**Results for crystals that contain zinc: volume per atom, effective hole mass and effective electron mass**

This table covers 14 crystals that contain zinc. The volume per atom, effective hole mass and effective electron mass shown for each were computed with PBEsol+D3(BJ), and the runs were done in GPAW 26.7.0.

```
crystal,structure,volume per atom (Å³),hole mass (mₑ),electron mass (mₑ)
ZnHgS2,R3m,21.6,0.18,0.07
ZnHgS2,P-4m2,21.6,0.18,0.08
ZnTe,zinc blende,26.8,0.19,0.09
ZnAlAsSe,R3m,22.0,0.25,0.12
Zn4TeSe2S,P3m1,22.1,0.27,0.12
Zn2CdSeS2,P3m1,21.4,0.28,0.13
MgZn2SeS2,P3m1,20.8,0.34,0.17
CaZn2SeS2,P3m1,22.9,0.46,0.17
Zn3BeS4,P3m1,17.5,0.49,0.21
ZnSiN2,R3m,10.3,0.60,0.24
ZnSnO2,I4mm,15.5,0.54,0.24
LiZnSb,half-Heusler,19.8,0.12,0.29
LiZnP,half-Heusler,14.7,0.22,0.31
CaZn2P2,P-3m1,17.8,0.22,0.33
```

In general, crystals with a larger volume per atom have a smaller effective electron mass, although the relation is only approximate. One exception is CaZn2SeS2, with a volume per atom of 22.9 Å³ and an effective electron mass of 0.17 mₑ, compared with ZnHgS2 (R3m), with a volume per atom of 21.6 Å³ and an effective electron mass of 0.07 mₑ. Its volume per atom is larger, but its effective electron mass is larger. Comparing CaZn2P2 with ZnSiN2 gives a further exception. The volume per atom is larger for CaZn2P2 (17.8 Å³ against 10.3 Å³), but the effective electron mass of CaZn2P2 is larger (0.33 mₑ against 0.24 mₑ). In this table, ZnTe has the largest volume per atom, at 26.8 Å³, and ZnSiN2 the smallest, at 10.3 Å³. For Zn3BeS4 and CaZn2P2, the volume per atom hardly differs (17.5 Å³ against 17.8 Å³), whereas the effective electron mass does (0.21 mₑ against 0.33 mₑ).